This file covers 12 crystals of two elements. Their minimum direct gap, mean nearest-neighbour distance and effective electron mass are results of calculations with PBE+D3(BJ) in CP2K, not measured values.

```
crystal              minimum direct gap (eV)  mean nearest-neighbour distance (Å)  electron mass (mₑ)
K3Sb (P6_3/mmc)                        0.512                                 3.51               0.119
K2Te (antifluorite)                    2.212                                 3.48               0.269
NaBr (rock salt)                       4.151                                 2.97               0.314
ZnTe (P6_3mc)                          1.309                                 2.64               0.088
BaO (P4/nmm)                           3.044                                 2.61               0.376
SrF2 (fluorite)                        6.902                                 2.53               0.508
SrH2 (fluorite)                        2.933                                 2.53               0.483
GaAs (zinc blende)                     0.319                                 2.47               0.020
AlP (R-3m)                             0.717                                 2.30               0.214
GaP (R-3m)                             1.195                                 2.29               0.264
As2O3 (P-3m1)                          1.675                                 2.17               0.290
BP (zinc blende)                       3.463                                 1.95               0.313
```

The minimum direct gap ranges from 0.319 eV for GaAs to 6.902 eV for SrF2. Crystals with a larger effective electron mass tend to have a larger minimum direct gap as well, although the relation is not strict. SrH2 and NaBr run against the tendency: with an effective electron mass of 0.483 mₑ against 0.314 mₑ, SrH2 has the larger effective electron mass, whereas its minimum direct gap, 2.933 eV against 4.151 eV, is smaller.